# The lattice parameter c and volume per atom of crystals of space group Cmc2_1 that contain phosphorus, as calculated

For 11 crystals of space group Cmc2_1 that contain phosphorus, the lattice parameter c and volume per atom were calculated with PET-MAD-S 1.6, using UPET, and are collected in the following table.

```
crystal  c (Å)  volume per atom (Å³)
WP2      4.995                14.811
Mg2PN3   4.711                10.788
Ga2InP3  6.509                21.976
MoP2     4.996                14.820
In3As2P  7.002                27.488
Ga3PN2   5.545                13.840
Si2P2O   5.904                18.550
Ga3As2P  6.512                21.930
Ga2BP3   5.946                16.900
Al3As2P  6.514                22.132
Ga3AsP2  6.427                21.069
```

The lattice parameter c ranges from 4.711 Å for Mg2PN3 to 7.002 Å for In3As2P. The lattice parameter c and the volume per atom broadly rise together: the crystals with a larger lattice parameter c mostly have a larger volume per atom. This does not hold for Ga3PN2 and WP2. The lattice parameter c of Ga3PN2 is larger (5.545 Å against 4.995 Å), but its volume per atom is smaller, at 13.840 Å³ against 14.811 Å³. When one element is exchanged for heavier members of the same group, as in Al3As2P 6.514 Å, Ga3As2P 6.512 Å, In3As2P 7.002 Å, the lattice parameter c does not rise or fall throughout. The mean lattice parameter c is 6.614 Å among the 4 crystals that contain arsenic and 5.515 Å among the others.